Computed maximum gap near the Fermi level, substitution energy and maximum atomic spin moment for silicon-doped crystals

This table gathers 6 silicon-doped crystals and gives the maximum gap near the Fermi level, substitution energy and maximum atomic spin moment of each, as r2SCAN predicts them in VASP.

```
crystal  crystal structure                             defect  max. gap near the Fermi level (eV)  substitution energy (eV)  max. spin moment of an atom (μB)
Na3P              P6_3/mmc         Si-doped, cell of 24 atoms                                0.51                      2.64                             0.181
Na4HgP2               R-3m         Si-doped, cell of 28 atoms                                0.66                      2.21                             0.182
P                        –  Si-doped, sheet, cell of 32 atoms                                1.16                      1.02                             0.218
CdGeP2               I-42d         Si-doped, cell of 32 atoms                                0.74                      1.54                             0.181
AlBN2                 P3m1         Si-doped, cell of 36 atoms                                2.65                      1.21                             0.095
NaNO3                 R-3c         Si-doped, cell of 30 atoms                                3.43                     −3.95                             0.254
```

The table shows an opposing tendency: a larger maximum gap near the Fermi level usually goes with a lower substitution energy. With a maximum gap near the Fermi level of 2.65 eV, Si-doped AlBN2 outranks Si-doped P at 1.16 eV. Its substitution energy, however, comes out higher: 1.21 eV for Si-doped AlBN2 against 1.02 eV for Si-doped P. These are neutral defects, with energies given for atoms exchanged with the pure elements.